## Table of density, lattice parameter a and band gap for crystals of space group R3m that contain hydrogen

For each of 9 crystals of space group R3m that contain hydrogen, the file records the density, lattice parameter a and band gap as calculated with PBEsol using Quantum ESPRESSO.

```
crystal  density (g/cm³)   a (Å)  band gap (eV)
Hg2PH              9.050  4.1623           0.00
IrHS2              6.671  3.6160           1.18
BaAsH              4.704  4.9567           0.47
SrAsH              4.240  4.7061           0.44
BaPH               3.963  4.8552           0.60
SrPH               3.320  4.5951           0.60
NaHO               2.197  3.7597           3.35
KHO                2.150  4.2419           3.50
LiHO               1.759  3.4030           4.71
```

At 9.050 g/cm³, the density of Hg2PH is the highest in the table, whereas that of LiHO, at 1.759 g/cm³, is the lowest. As a rule, though not without exception, a higher density is accompanied by a smaller band gap in this set. The trend does not hold for IrHS2 and SrAsH. Although IrHS2 has the higher density of the two (6.671 g/cm³ versus 4.240 g/cm³), its band gap of 1.18 eV is larger than that of SrAsH (0.44 eV).